For 12 crystals that contain bromine, the density, mean nearest-neighbour distance and minimum direct gap were computed at the PBE level with GPAW. The results are collected in the table.

| crystal | density (g/cm³) | mean nearest-neighbour distance (Å) | minimum direct gap (eV) |
|---|---|---|---|
| RbBr (CsCl type) | 3.71 | 3.64 | 4.1 |
| In4Br3Cl (Cmmm) | 4.92 | 3.39 | 1.1 |
| In2BrCl (P4/mmm) | 4.77 | 3.37 | 1.1 |
| CsBaBr2Cl (P4/mmm) | 3.18 | 3.35 | 4.3 |
| Cs2CaSnBr6 (P4/mmm) | 3.76 | 3.14 | 1.3 |
| Na2YAuBr6 (Fm-3m) | 3.82 | 3.02 | 2.2 |
| Cs3PBr6 (Fm-3m) | 3.50 | 3.01 | 2.6 |
| Ag4Br3Cl (Pm-3m) | 6.05 | 2.89 | 2.6 |
| Ag2BrCl (Imma) | 5.85 | 2.85 | 0.7 |
| Na3BrCl2 (I4/mmm) | 2.48 | 2.84 | 4.6 |
| K2PtBr4 (P4/mmm) | 3.94 | 2.75 | 1.4 |
| Cd3Br4F2 (I4/mmm) | 4.10 | 2.44 | 1.7 |

The minimum direct gap ranges from 0.7 eV for Ag2BrCl to 4.6 eV for Na3BrCl2. Where the minimum direct gap is larger, the density is, as a rule, lower. This tendency is not followed by Ag4Br3Cl and Cs2CaSnBr6. Although Ag4Br3Cl has the larger minimum direct gap (2.6 eV against 1.3 eV), its density is higher (6.05 g/cm³ against 3.76 g/cm³).